### Crystals of space group R-3m: longitudinal speed of sound and elastic constant C11

For 11 crystals of space group R-3m, the longitudinal speed of sound and elastic constant C11 were calculated with MACE-MPA-0 using MACE 0.3.16, and the results are collected in the following table.

| crystal | longitudinal speed of sound (km/s) | C11 (GPa) |
|---|---|---|
| Zr2Ti2CN3 | 8.60 | 447.57 |
| Zr4HfCN4 | 7.46 | 453.00 |
| Zr2V3Mn | 5.32 | 194.65 |
| Hf2Al3Rh | 5.24 | 233.81 |
| BaCaC2O6 | 4.95 | 122.32 |
| Mg2Mn3AlSe8 | 4.25 | 90.98 |
| LaYSb2 | 4.01 | 94.85 |
| AuPO2 | 4.01 | 108.22 |
| ZnSnSe2 | 3.64 | 71.52 |
| Sn2Se3S | 3.43 | 68.06 |
| HfSn3Se4S4 | 3.30 | 61.96 |

As a rule, though not without exceptions, the crystals whose longitudinal speed of sound is higher are also those whose elastic constant C11 is higher. A case that does not fit is that of Mg2Mn3AlSe8 and AuPO2. The longitudinal speed of sound is 4.25 km/s for Mg2Mn3AlSe8 and 4.01 km/s for AuPO2, and the elastic constant C11 is 90.98 GPa and 108.22 GPa, so the crystal with the higher longitudinal speed of sound here has the lower elastic constant C11. If the table is divided into the 3 crystals that contain zirconium and the others, the mean longitudinal speed of sound of the two groups is 7.13 km/s and 4.10 km/s respectively.

Calculations of this kind do not show whether all of these crystals can be made, and some of them exist only on paper.